**Results for crystals of the CsCl type: net spin moment per atom, maximum zone-centre phonon frequency without LO shift and lattice parameter a**

The following table holds the net spin moment per atom, maximum zone-centre phonon frequency without LO shift and lattice parameter a of 9 crystals of the CsCl type. All values come from calculations with PBEsol in the unnamed plane-wave code.

| crystal | net moment per atom (μB) | max. phonon at Γ, no LO shift (cm⁻¹) | a (Å) |
|---|---|---|---|
| MnAg | 2.03 | 193.48 | 3.16 |
| GdCd | 3.79 | 112.22 | 3.71 |
| MnAl | 0.93 | 346.51 | 2.91 |
| ErMg | 1.17 | 206.65 | 3.80 |
| MnRu | 1.52 | 230.11 | 2.95 |
| VRh | 0.80 | 161.89 | 3.00 |
| CoRu | 0.78 | 218.76 | 2.89 |
| ThDy | 2.23 | 103.16 | 3.90 |
| CoPt | 1.13 | 208.78 | 2.97 |

Sorting by net spin moment per atom, we find that the lattice parameter a mostly rises along with it. A case that does not fit is the comparison of MnAg (net spin moment per atom 2.03 μB, lattice parameter a 3.16 Å) with ErMg (net spin moment per atom 1.17 μB, lattice parameter a 3.80 Å), where the larger net spin moment per atom is accompanied by a smaller lattice parameter a.